Band gaps of crystals that contain lead

The following 13 crystals that contain lead were calculated with PBE in GPAW, and the table reports their band gaps. All calculations start from structures relaxed with PBEsol. The mean atomic mass column follows from the formula of each crystal and is included for reference.

```
crystal              band gap (eV)  mean atomic mass (u)
SnPb3F8 (Pm-3m)                3.5                    74
PbZrO3 (Amm2)                  2.6                    69
Sc2ZrPbO6 (R32)                2.4                    48
ZrSn2PbO6 (Fm-3m)              1.8                    63
Ti2SnPb3O9 (P4/mmm)            1.8                    65
SrSn2PbO6 (P4/mmm)             1.5                    63
TaPb2PO6 (Amm2)                1.3                    72
CdPbSe2 (P3m1)                 0.9                   119
TaPb2AsO6 (Amm2)               0.8                    77
TaPb2SbO6 (Amm2)               0.6                    81
Zn4Pb4Te5S3 (P3m1)             0.0                   114
MnAgPtPb (P-43m)               0.0                   141
HfNbPb2O6 (P4/mmm)             0.0                    78
```

The band gaps and mean atomic masses broadly run against each other: where the band gap is larger, the mean atomic mass is mostly lower. One departure concerns SnPb3F8 and SrSn2PbO6. The band gap is 3.5 eV for SnPb3F8 and 1.5 eV for SrSn2PbO6, while the mean atomic mass is 74 u and 63 u respectively, so the mean atomic mass of SnPb3F8 is higher despite the larger band gap. Likewise, CdPbSe2 has a larger band gap than HfNbPb2O6 (0.9 eV and 0.0 eV, respectively), but a higher mean atomic mass (119 u and 78 u). The band gap falls monotonically along TaPb2PO6 1.3 eV, TaPb2AsO6 0.8 eV, TaPb2SbO6 0.6 eV, in which only one element changes down the group. A mean band gap of 2.3 eV is found for the 3 crystals that contain zirconium, against 1.0 eV for all other entries.

Calculations with PBE usually underestimate band gaps relative to measurement.